# Effective electron mass and band gap of crystals that contain scandium

For 7 crystals that contain scandium, the table gives effective electron mass and band gap. The values come from LAK calculations that I run in VASP. I relaxed the crystal structures beforehand with PBEsol, a different method from the one behind these values. I include the mean atomic mass for comparison, but it comes straight from the formula, not from the calculations.

```json
[
  {"crystal": "Y2Sc2GaN5", "structure": "Cm", "electron mass (mₑ)": 0.373, "mean atomic mass (u)": 40.75, "band gap (eV)": 1.3},
  {"crystal": "ScGaCu2O4", "structure": "P-3m1", "electron mass (mₑ)": 0.509, "mean atomic mass (u)": 38.22, "band gap (eV)": 1.6},
  {"crystal": "Sc5GaIn2N8", "structure": "Cm", "electron mass (mₑ)": 0.478, "mean atomic mass (u)": 39.76, "band gap (eV)": 1.7},
  {"crystal": "Ba2ScTaO6", "structure": "Pmm2", "electron mass (mₑ)": 0.524, "mean atomic mass (u)": 59.66, "band gap (eV)": 1.8},
  {"crystal": "LiLu4ScS8", "structure": "F-43m", "electron mass (mₑ)": 0.649, "mean atomic mass (u)": 72.02, "band gap (eV)": 2.7},
  {"crystal": "ScGa2InO6", "structure": "P-3m1", "electron mass (mₑ)": 0.337, "mean atomic mass (u)": 39.52, "band gap (eV)": 3.0},
  {"crystal": "ScAlBi2O6", "structure": "R3", "electron mass (mₑ)": 0.552, "mean atomic mass (u)": 58.59, "band gap (eV)": 3.6}
]
```

ScGa2InO6 has the smallest effective electron mass, 0.337 mₑ, and LiLu4ScS8 the largest, 0.649 mₑ. As a rule, though not a strict one, a crystal with a larger effective electron mass also has a higher mean atomic mass. Against this tendency, ScGaCu2O4 has a larger effective electron mass than Y2Sc2GaN5 (0.509 mₑ against 0.373 mₑ) and yet a lower mean atomic mass (38.22 u against 40.75 u).